We report the band gap, effective electron mass and effective hole mass of 12 crystals of space group R3 that contain oxygen. The values were obtained from PBEsol calculations in CP2K 2026.2. All structures were first relaxed with PBE, a method other than the one used here.

```
crystal     band gap (eV)  electron mass (mₑ)  hole mass (mₑ)
MgZn3Cd2O6          0.477               0.106           0.323
MgZnSn2O6           1.683               0.211           2.109
Mg2GeSnO6           2.828               0.283           1.962
MgZnSi2O6           4.105               0.351           2.417
Mg2SiGeO6           4.216               0.375           2.112
BaHfAl2O6           4.188               0.396           1.231
LuAl2BiO6           2.748               0.432           1.562
KLiTaNbO6           2.565               0.846           1.527
LiNb2HO6            3.018               1.673           1.762
Mg2TiSiO6           3.343               1.979           1.645
LiV2HO6             2.172               2.159           2.465
BaHfMn2O6           0.698               2.654           2.252
```

- The largest band gap in the table belongs to Mg2SiGeO6, at 4.216 eV, and the smallest band gap to MgZn3Cd2O6, at 0.477 eV.
- We find no clear link between the band gap and the effective hole mass in this set.
- Mg2SiGeO6 and BaHfAl2O6 match closely in band gap (4.216 eV, 4.188 eV) but not in effective hole mass (2.112 mₑ, 1.231 mₑ).
- The mean band gap is 3.888 eV among the 3 crystals that contain silicon and 2.264 eV among the others.